For 10 crystals of space group R3m, the band gaps were calculated with LAK using VASP, and the values are given below. Before the values were calculated, the structures were relaxed with PBEsol. The values of mean atomic mass were obtained from the formula, not from the calculations.

| crystal | band gap (eV) | mean atomic mass (u) |
|---|---|---|
| Al2B3N5 | 3.607 | 15.64 |
| Al2PN | 0.146 | 24.74 |
| Ga2PN | 0.000 | 46.11 |
| Al2CoCu2 | 0.000 | 48.00 |
| Zn2SeS | 2.557 | 60.45 |
| Ti2Ta2NbC5 | 0.000 | 61.06 |
| In2PN | 0.000 | 68.66 |
| InBAs2 | 0.000 | 68.87 |
| AlIn6As2P5 | 1.358 | 72.90 |
| Ga5Sb2As2P | 0.173 | 77.30 |

No clear relation between the band gap and the mean atomic mass is seen in this table.